# Crystals of space group P-3m1: band gaps

We look at 9 crystals of space group P-3m1. Their band gaps were calculated with HSE06@PBE. The code was GPAW. The structures used here come from an earlier relaxation with r2SCAN+D3(BJ). Unlike the other columns, the mean atomic mass is not computed. The formula gives it.

| crystal | band gap (eV) | mean atomic mass (u) |
|---|---|---|
| Hf2Se3S | 1.3 | 104 |
| In2SeS | 1.3 | 85 |
| Ga4TeSe3 | 1.3 | 80 |
| Mo2Se3S | 1.0 | 77 |
| GeSn3Se4S4 | 0.8 | 73 |
| Ga2SeS | 2.1 | 63 |
| Al2SeS | 2.0 | 41 |
| ZnH2O2 | 4.6 | 20 |
| Mg2H2O3 | 6.0 | 14 |

Mg2H2O3 has the largest band gap, at 6.0 eV. GeSn3Se4S4 has the smallest, at 0.8 eV. There is a tendency here. A larger band gap mostly means a lower mean atomic mass. Compare Hf2Se3S with GeSn3Se4S4. Hf2Se3S has the larger band gap: 1.3 eV against 0.8 eV. Its mean atomic mass is higher, though: 104 u against 73 u. A further exception is In2SeS compared with Mo2Se3S. In2SeS has a larger band gap (1.3 eV vs. 1.0 eV), but its mean atomic mass is higher (85 u vs. 77 u). In the series Al2SeS 2.0 eV, Ga2SeS 2.1 eV, In2SeS 1.3 eV, one element moves down its group. The band gap neither rises nor falls throughout. The mean band gap is 1.4 eV for the 6 crystals that contain sulfur, and 4.0 eV for the others.